For 12 point defects in crystals that contain nitrogen I have put together the distance to the site's neighbours, change in volume per atom and density of states near the Fermi level below. None of these numbers are measured. They come from PBEsol calculations run in VASP 6.6.1.

| crystal | crystal structure | defect | mean distance to neighbours (Å) | change in volume (%) | DOS within 0.4 eV of the Fermi level (states/eV per atom) |
|---|---|---|---|---|---|
| Al2AsN | P3m1 | C-doped, cell of 36 atoms | 2.02 | -0.26 | 0.13 |
| ScTi3N4 | Cmmm | 6.25% C | 2.12 | 0.44 | 0.35 |
| ZrTiN2 | P3m1 | 5.56% C | 2.12 | 0.37 | 0.35 |
| HfTiN2 | C2/m | 25% W | 2.19 | -2.02 | 0.37 |
| Zr2TiN3 | P-3m1 | Mo-doped, cell of 24 atoms | 2.21 | 0.18 | 0.35 |
| TaNb4N5 | Cm | 20% O | 2.24 | 0.50 | 0.32 |
| ZrHf2TiN4 | P2/m | 6.25% O | 2.32 | 0.24 | 0.36 |
| Nb4WCN4 | P3m1 | P-doped, cell of 40 atoms | 2.33 | 2.38 | 0.23 |
| MoN | P6_3mc | F-doped, cell of 32 atoms | 2.35 | 1.34 | 0.41 |
| Zr4CN3 | Pm-3m | 12.5% Pb | 2.45 | 4.99 | 0.32 |
| ZrNbCN | P4/mmm | P-doped, +3.6% biaxial strain in the (001) plane, cell of 32 atoms | 2.49 | 1.62 | 0.37 |
| WMo3N4 | P-3m1 | 16.7% Bi | 2.74 | 10.48 | 0.40 |

The change in volume per atom and the distance to the site's neighbours mostly move together in this table, with a larger change in volume per atom usually meaning a larger distance to the site's neighbours. Compare ScTi3N4 with 6.25% C with Mo-doped Zr2TiN3: the change in volume per atom is 0.44 % for ScTi3N4 with 6.25% C and 0.18 % for Mo-doped Zr2TiN3, so ScTi3N4 with 6.25% C has the larger change in volume per atom. Even so, its distance to the site's neighbours of 2.12 Å is smaller than the 2.21 Å of Mo-doped Zr2TiN3. The distance to the site's neighbours ranges from 2.02 Å for C-doped Al2AsN up to 2.74 Å for WMo3N4 with 16.7% Bi.